**Calculated maximum atomic spin moments of crystals of two elements**

For 6 crystals of two elements, the maximum atomic spin moments listed here were obtained from calculations with vdW-DF-C09, carried out in SIESTA. All structures used here were first relaxed with r2SCAN. The values of mean atomic mass are taken from the formula of each crystal and were not calculated.

```
crystal            max. spin moment of an atom (μB)  mean atomic mass (u)
VO2 (P4_2/mnm)                                 1.00                 27.65
VO2 (Pnma)                                     0.99                 27.65
CrO2 (P4_2/mnm)                                2.01                 28.00
MnIr (P4/mmm)                                  2.54                123.58
Co2Ni (CdI2 type)                              1.59                 58.85
Fe2Ni (CdI2 type)                              2.55                 56.79
```

A tendency is apparent: the maximum atomic spin moment is mostly larger in those crystals where the mean atomic mass is higher. An exception is found in MnIr and Fe2Ni. The mean atomic mass of MnIr is higher (123.58 u against 56.79 u), but its maximum atomic spin moment, at 2.54 μB, is smaller than that of Fe2Ni, at 2.55 μB.